Listed are 10 crystals of space group C2/m that contain oxygen together with their formation energy, volume per atom and density. The values were calculated in MACE 0.3.16 with MACE-MPA-0.

| crystal | formation energy (eV/atom) | volume per atom (Å³) | density (g/cm³) |
|---|---|---|---|
| Al2O3 | -3.160 | 9.7 | 3.506 |
| Mg5CdO6 | -2.502 | 10.4 | 4.397 |
| MgZn2O3 | -1.905 | 10.0 | 5.611 |
| ThTi2O6 | -3.503 | 13.2 | 5.915 |
| Ti3Pb2O8 | -2.637 | 14.1 | 6.208 |
| Sr2HfTiO6 | -3.414 | 13.1 | 6.316 |
| La2Ta2O9 | -3.056 | 15.1 | 6.639 |
| Gd2AlGaO6 | -2.950 | 12.0 | 7.006 |
| AlBiO3 | -2.063 | 13.1 | 7.181 |
| Bi4TeSeO4 | -1.064 | 19.8 | 9.272 |

Crystals with a larger volume per atom tend, on the whole, to have a higher density as well. One departure from this pattern concerns ThTi2O6 and Gd2AlGaO6. The volume per atom of ThTi2O6 is larger (13.2 Å³ against 12.0 Å³), while its density is lower (5.915 g/cm³ against 7.006 g/cm³). For any crystal, the density is the mean atomic mass over the volume per atom. When these are given in u and Å³, a factor of 1.6605 converts the result to g/cm³.